**Density, minimum optical phonon frequency and maximum zone-centre phonon frequency without LO shift of crystals that contain tin**

We calculated the density, minimum optical phonon frequency and maximum zone-centre phonon frequency without LO shift of 10 crystals that contain tin with PBE in VASP. The results are collected in the table below.

| crystal | structure | density (g/cm³) | min. optical phonon at Γ (cm⁻¹) | max. phonon at Γ, no LO shift (cm⁻¹) |
|---|---|---|---|---|
| CuSn | NiAs type | 7.8 | 104.8 | 220.05 |
| Ga3Sn | Cm | 5.9 | 48.0 | 210.99 |
| InAgSn | P3m1 | 7.9 | 41.1 | 114.15 |
| TiGe2SnO6 | Amm2 | 5.1 | −194.9 | 712.83 |
| CsSn4As3 | P4/mmm | 5.1 | 25.1 | 146.15 |
| ZnSnSb2 | P-4m2 | 5.4 | 41.9 | 186.73 |
| ZnSnO3 | R3c | 6.6 | 103.7 | 641.00 |
| SnF2 | P4_12_12 | 4.5 | 38.6 | 407.58 |
| WSn2 | P6_222 | 11.7 | 73.6 | 204.86 |
| InAgSn | half-Heusler | 7.0 | 62.5 | 120.18 |

- As a rule of thumb for this table, the higher the minimum optical phonon frequency, the higher the density. Not every pair of crystals follows it.
- Compare ZnSnO3 and InAgSn (P3m1). ZnSnO3 has the higher minimum optical phonon frequency, 103.7 cm⁻¹ against 41.1 cm⁻¹. Its density, however, is lower: 6.6 g/cm³ against 7.9 g/cm³.
- The highest density in the table belongs to WSn2 (11.7 g/cm³), and the lowest to SnF2 (4.5 g/cm³).

In the table of phonon frequencies, a negative value stands for an imaginary frequency. An imaginary frequency means that the structure is not stable in this form.